## Bulk modulus, transverse speed of sound and estimated Vickers hardness for crystals that contain gallium

We start from a table of 12 crystals that contain gallium. For each one it gives the bulk modulus, transverse speed of sound and estimated Vickers hardness, as calculated with MACE-MPA-0 in MACE.

| crystal | structure | bulk modulus (GPa) | transverse speed of sound (km/s) | estimated Vickers hardness (GPa) |
|---|---|---|---|---|
| Al2GaAsP2 | Cm | 88 | 3.5 | 6.27 |
| Al2Ga2InAsP4 | Cm | 83 | 3.3 | 6.01 |
| AlGaIn2P4 | P-42m | 81 | 3.1 | 5.76 |
| AlGa4As5 | Imm2 | 68 | 2.7 | 5.09 |
| Ga3SbP2 | Imm2 | 68 | 2.8 | 5.68 |
| Al2Ga4Sb3P3 | Cm | 67 | 2.8 | 5.02 |
| Ga3In2As5 | C2 | 56 | 2.2 | 3.81 |
| AlGa4Sb2As3 | Cm | 55 | 2.4 | 4.30 |
| Al2GaSb2As | Cm | 54 | 2.5 | 4.10 |
| Ga4SbAs3 | P-43m | 54 | 2.3 | 4.18 |
| Ga2In3SbAs4 | Imm2 | 51 | 2.1 | 3.40 |
| AlGa6Sb7 | Imm2 | 50 | 2.2 | 3.85 |

On the whole, a higher estimated Vickers hardness goes with a higher transverse speed of sound in this table. Check AlGa4As5 and Al2Ga4Sb3P3 for yourself. AlGa4As5 has the higher estimated Vickers hardness (5.09 GPa, against 5.02 GPa for Al2Ga4Sb3P3), yet its transverse speed of sound (2.7 km/s) is lower than that of Al2Ga4Sb3P3 (2.8 km/s).